The band gap, Fermi velocity, minimum optical phonon frequency and volume per atom given here for 8 crystals of space group Fm-3m came from PBEsol calculations run in Quantum ESPRESSO.

```
crystal,band gap (eV),mean Fermi velocity (×10⁵ m/s),min. optical phonon at Γ (cm⁻¹),volume per atom (Å³)
Li3Au,0.0,7.188,176,15.01
V3Fe,0.0,3.934,270,11.91
Sr3Ga,0.0,3.388,49,35.87
Ca3Ga,0.0,3.765,78,29.09
V3Ru,0.0,4.964,245,12.87
Cu3Sb,0.0,6.467,84,14.37
AlAg3,0.0,13.369,117,16.30
Li3Cd,0.0,7.828,179,17.74
```

Where the minimum optical phonon frequency was higher, the volume per atom was mostly smaller. Li3Cd and Cu3Sb did not fit this. The minimum optical phonon frequency of Li3Cd was higher (179 cm⁻¹ against 84 cm⁻¹), but its volume per atom, 17.74 Å³, was larger than the 14.37 Å³ of Cu3Sb.